The table below lists band gap and ionisation energy for 13 films with (11-20) faces, calculated with PBEsol in GPAW. The structures used were those relaxed previously with PBE, a separate method.

| crystal | crystal structure | film | band gap (eV) | ionisation energy (eV) |
|---|---|---|---|---|
| BiSb(11-20) | – | 9 Å, Sb at the surface | 0.19 | 4.27 |
| GaBSb2(11-20) | R3m | 8.1 Å | 0.37 | 4.57 |
| GeTe(11-20) | R3m | 16.9 Å | 0.70 | 4.72 |
| Si5Sn(11-20) | P3m1 | 6.0 Å, H-capped | 1.39 | 4.83 |
| GaAlSb2(11-20) | P3m1 | 11.0 Å | 0.94 | 4.89 |
| InBP2(11-20) | R3m | 7.4 Å | 0.55 | 5.02 |
| GaAuTe2(11-20) | R3m | 9.1 Å | 0.72 | 5.12 |
| AlGa2SbP2(11-20) | P3m1 | 6.1 Å | 0.28 | 5.15 |
| MgBeO2(11-20) | P3m1 | 4.5 Å | 3.27 | 5.52 |
| GaP(11-20) | wurtzite | 5.8 Å | 1.11 | 5.71 |
| Cd2Hg2SeS3(11-20) | P3m1 | 4.3 Å | 1.91 | 5.83 |
| ZnCdSe2(11-20) | P3m1 | 8.4 Å | 1.65 | 5.88 |
| NaYF4(11-20) | R-3m | 5.9 Å | 5.88 | 8.02 |

- Among these crystals the ionisation energy is highest for NaYF4(11-20) (8.02 eV) and lowest for BiSb(11-20) (4.27 eV).
- As a tendency, the crystals whose band gap is larger also show a higher ionisation energy.
- Compared with AlGa2SbP2(11-20), Si5Sn(11-20) has a larger band gap, 1.39 eV against 0.28 eV. Its ionisation energy, however, is lower: 4.83 eV against 5.15 eV.
- The mean ionisation energy is 4.72 eV among the 4 crystals that contain antimony and 5.63 eV among the remainder.